## Table of work function and density of states near the Fermi level for films that contain palladium

For 11 films that contain palladium, the work function and density of states near the Fermi level were computed with PBEsol using VASP 6.6.1, and the results are collected in the following table.

| crystal | crystal structure | film | work function (eV) | DOS within 0.2 eV of the Fermi level (states/eV per atom) |
|---|---|---|---|---|
| PdRh(110) | P4/mmm | 11.5 Å | 5.204 | 1.860 |
| NiPdPt(0001) | – | 13 Å, Pd at the surface | 5.138 | 1.603 |
| Zr2ZnPd(110) | – | 10 Å, Pd at the surface | 4.301 | 1.233 |
| MnCrNiPd(110) | – | 8 Å, Cr at the surface | 4.576 | 1.220 |
| Ti3Ta5Pd(100) | – | 10 Å, Ti at the surface | 3.368 | 1.184 |
| Zr4Zn2AuPd(110) | – | 10 Å, Au at the surface | 4.389 | 1.078 |
| TaInPd6(100) | – | 8 Å, Ta at the surface | 4.785 | 0.622 |
| Ca5Co6Pd4Si10(100) | – | 10 Å, Pd at the surface | 4.098 | 0.621 |
| PdBi(10-10) | NiAs type | 14.7 Å | 4.209 | 0.616 |
| Lu2Pd2Pb(100) | P4/mbm | 11.5 Å | 3.314 | 0.511 |
| MgAlPd2(110) | – | 9 Å, Mg at the surface | 4.135 | 0.336 |

The lowest density of states near the Fermi level was calculated for MgAlPd2(110), 0.336 states/eV per atom, whereas PdRh(110) reaches the highest density of states near the Fermi level in the set, 1.860 states/eV per atom. In general, the density of states near the Fermi level is higher where the work function is larger. This does not hold for TaInPd6(100) compared with Zr2ZnPd(110). With a larger work function, 4.785 eV versus 4.301 eV, TaInPd6(100) nonetheless has a lower density of states near the Fermi level, 0.622 states/eV per atom versus 1.233 states/eV per atom. The work function hardly distinguishes Ti3Ta5Pd(100) from Lu2Pd2Pb(100), at 3.368 eV and 3.314 eV, whereas their densities of states near the Fermi level differ markedly, 1.184 states/eV per atom against 0.511 states/eV per atom.